Calculated values of effective electron mass, shear modulus and formation energy for crystals that contain copper

We calculate the effective electron mass, shear modulus and formation energy of 9 crystals that contain copper with PBEsol in the unnamed plane-wave code, and the table below gives the results.

```
crystal      structure  electron mass (mₑ)  shear modulus (GPa)  formation energy (eV/atom)
Sc2CuAgS4        I-42m                1.34                   10                      −1.152
Al2InCu3O6        C2/m                0.60                   65                      −1.756
Al3CuP2Te2       P-4m2                0.39                   33                      −0.402
LiAl10CuO16       P2/m                0.38                  108                      −2.845
Y4Cu4SeS3O4       I4mm                0.30                   44                      −2.081
Sr2Cu2SeSF2       P4mm                0.28                   35                      −2.092
CuAgCl2           P3m1                0.18                    6                      −0.400
LiCuS            P-42m                0.15                   38                      −0.737
Ga2Cu2SeS3          C2                0.10                   36                      −0.578
```

CuAgCl2 gives the lowest shear modulus we find in this table, 6 GPa, while LiAl10CuO16 gives the highest shear modulus, 108 GPa. Crystals with a higher shear modulus mostly have a lower formation energy. Al2InCu3O6 and Sr2Cu2SeSF2 go against this tendency: Al2InCu3O6 has the higher shear modulus (65 GPa against 35 GPa), yet its formation energy is higher, −1.756 eV/atom against −2.092 eV/atom. We split the table into the 3 crystals that contain oxygen and the others. The mean shear modulus is 72 GPa for the first group and 26 GPa for the second.